Table of maximum atomic spin moment, distance to the site's neighbours and change in volume per atom for point defects in crystals that contain arsenic

Calculated maximum atomic spin moment, distance to the site's neighbours and change in volume per atom of 11 point defects in crystals that contain arsenic (PBEsol, Quantum ESPRESSO 7.5).

| crystal | crystal structure | defect | max. spin moment of an atom (μB) | mean distance to neighbours (Å) | change in volume (%) |
|---|---|---|---|---|---|
| LiFeAs | P4/nmm | 25% Ga | 0.034 | 2.65 | -0.5 |
| YAsO4 | I4_1/a | Ca-doped, cell of 24 atoms | 0.071 | 2.40 | 1.2 |
| Ca2AsCl | P3m1 | Ag-doped, +1.5% biaxial strain in the (0001) plane, cell of 36 atoms | 0.082 | 2.85 | 0.8 |
| HfCdAs2O8 | I-4m2 | Ge-doped, cell of 36 atoms | 0.095 | 1.76 | -0.1 |
| ScAsO4 | I4_1/amd | 16.7% Si | 0.153 | 1.64 | -0.9 |
| Rb2Al2As2O7 | Imm2 | 7.14% N | 0.555 | 1.85 | 1.1 |
| CaCo2As2 | I4/mmm | Cu-doped, cell of 25 atoms | 0.638 | 2.37 | 0.7 |
| Na2Mn2AsP | P4mm | O-doped, cell of 24 atoms | 1.827 | 1.96 | 1.1 |
| BaRu2As2 | I4/mmm | 25% Cr | 2.183 | 2.43 | 0.1 |
| CrAsBr | R3m | 6.25% Si | 2.340 | 2.40 | 0.4 |
| MnRhAs | P-62m | 11.1% Cu | 3.255 | 2.43 | -0.3 |

The largest maximum atomic spin moment belongs to MnRhAs with 11.1% Cu, at 3.255 μB. The smallest maximum atomic spin moment belongs to LiFeAs with 25% Ga, at 0.034 μB. These entries show no clear dependence of the distance to the site's neighbours on the maximum atomic spin moment. For the 4 crystals that contain oxygen, the maximum atomic spin moment averages 0.218 μB. The remaining crystals average 1.480 μB.